Films with (10-10) faces: mean nearest-neighbour distance, density of states near the Fermi level and surface energy

Using GPAW 26.7.0 with PBE, the mean nearest-neighbour distance, density of states near the Fermi level and surface energy were calculated for 9 films with (10-10) faces, and the results are collected below.

\begin{tabular}{lrrrrr}
\hline
crystal & crystal structure & film & mean nearest-neighbour distance (Å) & DOS within 0.2 eV of the Fermi level (states/eV per atom) & surface energy (J/m²) \\
\hline
GaSe(10-10) & NiAs type & 9.9 Å & 2.6961 & 0.308 & 0.3 \\
PdTe2(10-10) & CdI2 type & 14.2 Å & 2.6800 & 0.376 & 0.4 \\
TaVC2(10-10) & R-3m & 3.6 Å & 2.0437 & 0.607 & 2.7 \\
Ni2Ge3(10-10) & P-3m1 & 3.5 Å & 2.3341 & 0.824 & 1.2 \\
Nb2C(10-10) & CdI2 type & 8.1 Å & 2.1484 & 0.881 & 3.1 \\
NbN(10-10) & NiAs type & 5.2 Å & 2.1297 & 0.798 & 2.1 \\
CoGe2(10-10) & CdI2 type & 10.5 Å & 2.3485 & 0.751 & 0.5 \\
IrTe2(10-10) & CdI2 type & 6.8 Å & 2.6092 & 0.352 & 0.5 \\
Pt2Ge(10-10) & P-62m & 11.9 Å & 2.5008 & 0.320 & 1.2 \\
\hline
\end{tabular}

The highest surface energy in the table belongs to Nb2C(10-10) (3.1 J/m²). The lowest belongs to GaSe(10-10) (0.3 J/m²). Crystals with a higher surface energy tend to have a smaller mean nearest-neighbour distance. Nb2C(10-10) and TaVC2(10-10) run against this tendency. The surface energy of Nb2C(10-10) is higher (3.1 J/m² against 2.7 J/m²), yet its mean nearest-neighbour distance is larger (2.1484 Å against 2.0437 Å).